**Calculated electronic permittivity and band gap of crystals that contain sulfur**

Calculations with AM05 in VASP 6.6.1 gave the electronic permittivity and band gap of 6 crystals that contain sulfur, which are collected in this table. Before these calculations, all structures had been relaxed with r2SCAN.

```
crystal      structure  electronic relative permittivity  band gap (eV)
Sr2Cu2SeSF2       P4mm                               5.8            1.4
KNa2SbS4         I-42m                               4.3            2.1
GaS               Pnnm                               6.9            1.8
Na3SbS4          I-43m                               4.7            2.0
Sr2Li2SeSF2       P4mm                               4.0            3.3
CuCSN           P6_3mc                               4.8            2.0
```

Where the electronic permittivity was higher, the band gap was usually smaller. GaS and Sr2Cu2SeSF2 went against this. With an electronic permittivity of 6.9, GaS exceeded Sr2Cu2SeSF2, at 5.8, yet the band gap of GaS was 1.8 eV and thus larger than the 1.4 eV of Sr2Cu2SeSF2. Of the crystals in the table, Sr2Li2SeSF2 had the largest band gap, at 3.3 eV, and Sr2Cu2SeSF2 the smallest, at 1.4 eV.